Take 16 crystals that contain titanium. Their density, formation energy and volume per atom were worked out with PBE in GPAW 26.7.0, and that is what the table shows. Unlike the other columns, the mean atomic mass follows from the formula alone.

\begin{tabular}{lrrrrr}
\hline
crystal & structure & density (g/cm³) & mean atomic mass (u) & formation energy (eV/atom) & volume per atom (Å³) \\
\hline
TiSi3C4 & P-4m2 & 3.3 & 23 & -0.14 & 11.2 \\
TiNbO4 & I-4m2 & 4.5 & 34 & -2.78 & 12.5 \\
TiGeO4 & P-4m2 & 5.0 & 31 & -2.13 & 10.2 \\
TiTaAl9Mo & Fmm2 & 5.0 & 47 & -0.35 & 15.6 \\
TiAl6W & P4/mmm & 5.3 & 49 & -0.28 & 15.5 \\
Zr2HfTiO8 & C222 & 5.4 & 45 & -3.33 & 13.7 \\
TiNbN2 & P3m1 & 5.5 & 42 & -1.03 & 12.7 \\
Sr2TiSnO6 & I4/m & 5.6 & 44 & -2.66 & 12.9 \\
Sr3HfTi2O9 & P-3m1 & 5.8 & 45 & -3.17 & 12.9 \\
TiGe2 & Fddd & 6.6 & 64 & -0.43 & 16.1 \\
TiNiMo2Ge8 & Pm & 7.5 & 73 & -0.15 & 16.2 \\
ZrHfTi2Ge4 & Pmm2 & 7.7 & 82 & -0.49 & 17.8 \\
Zr2TiPb3O9 & P3m1 & 7.8 & 66 & -2.41 & 14.2 \\
TiCdNiCu & P4mm & 7.8 & 71 & -0.18 & 15.1 \\
Ti4AlW2Sn & R-3m & 8.8 & 88 & -0.20 & 16.6 \\
TiTaNbIr9 & P4mm & 19.1 & 171 & -0.67 & 14.9 \\
\hline
\end{tabular}

TiTaNbIr9 comes out with the highest density in the table, 19.1 g/cm³, while TiSi3C4 has the lowest, 3.3 g/cm³. There is a tendency here: where the density is higher, the mean atomic mass is usually higher too.

Compare TiNbN2 with TiTaAl9Mo. The density is higher for TiNbN2 (5.5 g/cm³ against 5.0 g/cm³), but the mean atomic mass of TiNbN2 is lower (42 u against 47 u). The volume per atom explains it: 15.6 Å³ for TiTaAl9Mo against 12.7 Å³ for TiNbN2. That outweighs the heavier atoms of TiTaAl9Mo, so TiTaAl9Mo ends up less dense. Comparing Sr2TiSnO6 with TiAl6W gives another case that breaks the pattern, since Sr2TiSnO6 has the higher density, 5.6 g/cm³ compared with 5.3 g/cm³, and yet its mean atomic mass of 44 u is lower than the 49 u of TiAl6W. TiAl6W is less dense than Sr2TiSnO6 even though its atoms are heavier, and the reason is that they take up more room, with a volume per atom of 15.5 Å³ against 12.9 Å³. The mean density is 9.7 g/cm³ for the 3 crystals that contain niobium and 6.3 g/cm³ for all the rest.